### Results for crystals of space group I-4m2: band gap, volume per atom and formation energy

Here we turn to 13 crystals of space group I-4m2. Their band gap, volume per atom and formation energy, as listed in the table, come from calculations with PBE+D3(BJ) performed in CP2K. Unlike the other columns, the mean atomic mass requires no calculation, since it is fixed by the formula.

```
crystal,band gap (eV),volume per atom (Å³),mean atomic mass (u),formation energy (eV/atom)
Hg5TeSe2S2,0.000,29.4,135.3,-0.188
In2CdSe4,0.000,25.4,94.0,-0.374
GaIn2Sb3,0.000,33.3,110.8,-0.053
ZnCd2Se3,0.682,26.8,87.9,-0.579
GeO2,3.570,17.0,34.9,-1.503
Ga3SbAs2,0.000,25.0,80.1,-0.204
LaGaAs,0.000,23.3,94.5,-0.887
Mg3SeS2,2.775,24.0,36.0,-1.338
GaSb2AsP2,0.000,26.0,75.0,0.157
Zn5TeSe2S2,1.085,22.5,67.7,-0.706
Cd5TeSe2S2,0.478,28.5,91.2,-0.606
Mg5TeSe2S2,1.831,26.2,47.1,-1.170
Mg2Cd3O5,0.443,14.8,46.6,-1.564
```

Broadly speaking, band gap and formation energy move in opposite directions: the crystals whose band gap is larger mostly show a lower formation energy. Counter to this trend, the band gap of ZnCd2Se3 (0.682 eV) is larger than that of LaGaAs (0.000 eV), and yet the formation energy of ZnCd2Se3 (−0.579 eV/atom) is higher than that of LaGaAs (−0.887 eV/atom).

Band gaps calculated with PBE+D3(BJ) are usually smaller than measured ones.